This table holds Young's modulus and lattice parameter b for 13 crystals of space group Pmmm that contain manganese. The values come from SevenNet-l3i5 calculations run in SevenNet 0.13.0.

```
crystal        Young's modulus (GPa)   b (Å)
ScZrVMn                           66  4.7180
MnFe2Pd5Pt4                      203  3.8891
MnFeCo2Ni2Pd2                    183  3.6876
Mn3Ni7PdPt                       182  3.7567
MnFeNiPt                         148  3.7066
MnFeNiPd                         122  3.6681
MnCoNiPt                         198  3.6370
MnFeCoPt                         197  3.7180
MnFe2Co5Pt4                      238  3.7575
MnFeNi2                          168  3.5501
Mn3Fe9Co4                        167  5.6713
MnCoNiPd                         168  3.6921
MnFe2Ni5Pt4                      192  3.7820
```

We see no clear relation between the Young's modulus and the lattice parameter b here. For Mn3Fe9Co4 and MnCoNiPd the Young's modulus is almost the same, 167 GPa and 168 GPa, but the lattice parameters b differ clearly, at 5.6713 Å and 3.6921 Å.